Density, maximum zone-centre phonon frequency without LO shift, mean nearest-neighbour distance and minimum optical phonon frequency across crystals that contain bismuth, calculated values

The table below lists the density, maximum zone-centre phonon frequency without LO shift, mean nearest-neighbour distance and minimum optical phonon frequency of 12 crystals that contain bismuth, which I calculated with MACE-MPA-0 in MACE 0.3.16.

<table>
<tr><th>crystal</th><th>structure</th><th>density (g/cm³)</th><th>max. phonon at Γ, no LO shift (cm⁻¹)</th><th>mean nearest-neighbour distance (Å)</th><th>min. optical phonon at Γ (cm⁻¹)</th></tr>
<tr><td>LiNiRhBi</td><td>F-43m</td><td>10.037</td><td>326</td><td>2.727</td><td>109.72</td></tr>
<tr><td>AlBi3O6</td><td>R3</td><td>8.465</td><td>586</td><td>2.076</td><td>68.86</td></tr>
<tr><td>Ca8Bi3SbO2</td><td>Amm2</td><td>4.813</td><td>324</td><td>2.736</td><td>59.37</td></tr>
<tr><td>BiSbAs2O10</td><td>P-1</td><td>5.160</td><td>823</td><td>1.803</td><td>57.85</td></tr>
<tr><td>Bi2Sb2Te5Se</td><td>Cm</td><td>6.628</td><td>169</td><td>3.031</td><td>37.76</td></tr>
<tr><td>AuPdBi4Sb4</td><td>C222</td><td>9.574</td><td>113</td><td>2.907</td><td>15.98</td></tr>
<tr><td>LaBiTe3</td><td>Cmcm</td><td>6.914</td><td>144</td><td>3.062</td><td>−40.88</td></tr>
<tr><td>SrFeSnBi</td><td>I4/mmm</td><td>7.245</td><td>188</td><td>2.974</td><td>−50.15</td></tr>
<tr><td>KSn2BiO6</td><td>Pmm2</td><td>6.816</td><td>701</td><td>2.166</td><td>−65.68</td></tr>
<tr><td>FeIrBi2O6</td><td>P4mm</td><td>9.107</td><td>611</td><td>2.066</td><td>−99.18</td></tr>
<tr><td>KZr2BiO6</td><td>P4/mmm</td><td>5.982</td><td>770</td><td>2.249</td><td>−174.31</td></tr>
<tr><td>FePb2BiO6</td><td>Fm-3m</td><td>9.123</td><td>644</td><td>2.205</td><td>−189.47</td></tr>
</table>

I find the largest mean nearest-neighbour distance for LaBiTe3, 3.062 Å, and the smallest mean nearest-neighbour distance for BiSbAs2O10, 1.803 Å. Sorting the table by maximum zone-centre phonon frequency without LO shift puts most crystals in roughly the reverse order by mean nearest-neighbour distance, so a higher maximum zone-centre phonon frequency without LO shift usually means a smaller mean nearest-neighbour distance. One exception is KZr2BiO6: its maximum zone-centre phonon frequency without LO shift is higher than that of AlBi3O6 (770 cm⁻¹ against 586 cm⁻¹), yet its mean nearest-neighbour distance is larger (2.249 Å against 2.076 Å). Reading the phonon frequencies: I have written imaginary frequencies with a minus sign, and any such frequency shows that the structure is not stable in this form.